Maximum atomic spin moments in crystals of space group Imma, calculated values

The table lists the maximum atomic spin moments of 12 crystals of space group Imma, calculated with r2SCAN in the unnamed code. The geometries used here had been relaxed with PBEsol. The column of mean atomic mass is taken from the formula of each crystal.

\begin{tabular}{lrr}
\hline
crystal & mean atomic mass (u) & max. spin moment of an atom (μB) \\
\hline
CoIrW & 145.0 & 1.50 \\
LuCoRh & 112.3 & 1.69 \\
NbCoAg & 86.6 & 1.76 \\
NbCoCu & 71.8 & 1.41 \\
YCoNi & 68.8 & 1.35 \\
YMnCo & 67.6 & 3.02 \\
FeCo & 57.4 & 2.90 \\
ScMnCo & 52.9 & 1.89 \\
SrRuO3 & 47.3 & 1.12 \\
NiCuO4 & 31.0 & 0.49 \\
LiCo2O4 & 27.0 & 2.77 \\
LiMn2O4 & 25.8 & 3.01 \\
\hline
\end{tabular}

At 3.02 μB, the maximum atomic spin moment of YMnCo is the largest in the table. That of NiCuO4, at 0.49 μB, is the smallest. Across these crystals, the maximum atomic spin moment gives no clear guide to the mean atomic mass. Crystals that contain manganese, 3 in number, average 2.64 μB in maximum atomic spin moment. The remaining ones average 1.67 μB.